### Calculated mean nearest-neighbour distance, extinction coefficient at 193 nm and density in crystals that contain molybdenum

Each row holds one of 7 crystals that contain molybdenum. The columns give mean nearest-neighbour distance, extinction coefficient at 193 nm and density. The values come from calculations with PBEsol in GPAW 26.7.0.

```
crystal    structure  mean nearest-neighbour distance (Å)  extinction coefficient at 193 nm  density (g/cm³)
W2Mo4Si3          C2                               2.4078                             2.435              8.9
Mo2Si          P-31m                               2.4019                             2.304              7.0
MoSi2         P6_222                               2.5541                             3.594              6.3
MoGe2         P6_222                               2.6382                             3.591              9.0
Mo3Si4Ge2         C2                               2.5671                             3.523              7.3
Mo3SiGe5          C2                               2.6087                             3.617              8.6
MoSiGe        P3_212                               2.5968                             3.565              7.8
```

Where the extinction coefficient at 193 nm is higher, the mean nearest-neighbour distance is usually larger too. One exception is MoSi2. Its extinction coefficient at 193 nm of 3.594 exceeds the 3.565 of MoSiGe. Its mean nearest-neighbour distance, 2.5541 Å, is nevertheless smaller than the 2.5968 Å of MoSiGe.